Here are the elastic constant C13, transverse speed of sound and elastic constant C11 of 8 crystals of space group R-3, as obtained from PET-MAD-S 1.6 calculations with UPET 0.3.1.

```
crystal,C13 (GPa),transverse speed of sound (km/s),C11 (GPa)
LiBiBr6,11,0.9,21.2
LiBiCl6,10,1.7,26.2
TiZnI6,16,1.5,39.0
LiBiF6,13,2.0,45.8
TiZnCl6,22,2.6,54.5
Al6Ag,61,3.2,146.4
Li2SbPO6,137,5.1,366.0
MgSiO3,70,5.9,450.2
```

Of all entries, MgSiO3 has the highest transverse speed of sound (5.9 km/s), while the transverse speed of sound of LiBiBr6 is lowest (0.9 km/s). There is a tendency for the transverse speed of sound to be higher where the elastic constant C11 is higher. Compare TiZnI6 with LiBiCl6: at 39.0 GPa against 26.2 GPa, the elastic constant C11 of TiZnI6 is higher, while its transverse speed of sound of 1.5 km/s is lower than the 1.7 km/s of LiBiCl6. Of these crystals, 3 contain bismuth. Their mean transverse speed of sound is 1.5 km/s, while the others have a mean of 3.7 km/s.